## Crystals that contain silicon compared by band gaps

Take 15 crystals that contain silicon. Their band gaps were worked out with G0W0@PBE in VASP 6.6.1, and that is what the table shows. All crystal structures had been relaxed with PBE before these calculations were run. The mean atomic mass isn't a result of the calculations. It follows directly from the formula.

```
crystal,structure,band gap (eV),mean atomic mass (u)
Rb2SiF6,Fm-3m,11.059,34.78
HfSi2O6,C2,7.335,36.74
HfSiO4,R-3m,7.036,45.10
Si3GeO8,Immm,5.983,23.74
SnSiO4,F-43m,5.826,35.13
SiGeO4,P-42_1m,4.992,27.45
Si3SnO8,P2/m,4.952,27.58
TiSi2SnO8,Pm,3.530,29.23
TiSiC2,R3m,1.745,24.99
ZrSi5C6,P3m1,1.442,25.31
BaSc2Si2,P4mm,1.231,56.68
VCoSi,half-Heusler,0.870,45.99
OsSi,P2_13,0.851,109.16
Mg2Si,antifluorite,0.579,25.56
WSiO4,P-42_1m,0.344,45.99
```

In this table the band gap and the mean atomic mass don't show any clear relation to each other. If you run down the column, Rb2SiF6 has the largest band gap at 11.059 eV, and WSiO4 has the smallest at 0.344 eV.